For 6 crystals with the zinc-blende structure that contain antimony, the Fermi velocity and density of states near the Fermi level were calculated with r2SCAN using GPAW. The results are tabulated below. The mean atomic masses were derived from the formulas alone.

```
crystal,mean Fermi velocity (×10⁵ m/s),mean atomic mass (u),DOS within 0.2 eV of the Fermi level (states/eV per atom)
CsSb,0.6,127.3,5.362
TiSb,2.4,84.8,1.230
NaSb,3.1,72.4,1.938
SnSb,4.6,120.2,0.998
NiSb,7.2,90.2,0.793
PtSb,8.5,158.4,0.663
```

PtSb had the highest Fermi velocity, at 8.5 ×10⁵ m/s, and CsSb the lowest, at 0.6 ×10⁵ m/s. In general, the Fermi velocity was lower where the density of states near the Fermi level was higher. An exception appeared between NaSb and TiSb. The density of states near the Fermi level was 1.938 states/eV per atom for NaSb and 1.230 states/eV per atom for TiSb, but the Fermi velocity was 3.1 ×10⁵ m/s and 2.4 ×10⁵ m/s, so the Fermi velocity of NaSb was higher.